# Calculated density and mean nearest-neighbour distance of crystals that contain cadmium

This table covers 19 crystals that contain cadmium. Their density and mean nearest-neighbour distance were calculated with PET-MAD-S 1.6 using UPET 0.3.1. The column of mean atomic masses is taken from the formulas and not from the calculations.

```
crystal        structure  density (g/cm³)  mean nearest-neighbour distance (Å)  mean atomic mass (u)
CdHg3Te2S2        P4/mmm            8.586                                2.850                   129
CdHg2SnSe4          Pmmm            8.085                                2.869                   119
MgCdW2O8              P2            7.461                                1.887                    53
Cd2Hg3Te4Se           C2            6.893                                2.761                   142
Cd5Hg5Se8S2           Cm            6.566                                2.631                   113
ZnCd2HgTe2Se2         Pc            6.179                                2.612                   113
CdTe              P6_3mc            5.660                                2.838                   120
Cd4Te3Se             R3m            5.633                                2.769                   114
BeCd4Te5             R3m            5.582                                2.715                   110
ZnCdHgS3            Imm2            5.582                                2.450                    79
Cd4TeSe3            Pmm2            5.562                                2.683                   102
Mg5Cd2O7          I4/mmm            5.104                                2.095                    33
ZnCd3Se2S2            Pm            5.098                                2.488                    78
Cd8Se3S5              Pm            5.063                                2.563                    81
MgCd3TeSe3          P3m1            5.040                                2.651                    91
MgZn2CdSe4          P3m1            4.819                                2.498                    73
MgCdSeS             Pmm2            4.009                                2.514                    62
Ga2CdS4              I-4            3.950                                2.323                    54
Ca4Li2ZnCd          R-3m            2.645                                3.264                    44
```

Ca4Li2ZnCd shows the largest mean nearest-neighbour distance in the table (3.264 Å), while MgCdW2O8 shows the smallest (1.887 Å). Crystals with a larger mean nearest-neighbour distance tend to have a higher mean atomic mass as well. Compared with ZnCd2HgTe2Se2, Ca4Li2ZnCd has a larger mean nearest-neighbour distance, 3.264 Å against 2.612 Å. Even so, its mean atomic mass of 44 u is lower than that of ZnCd2HgTe2Se2, 113 u.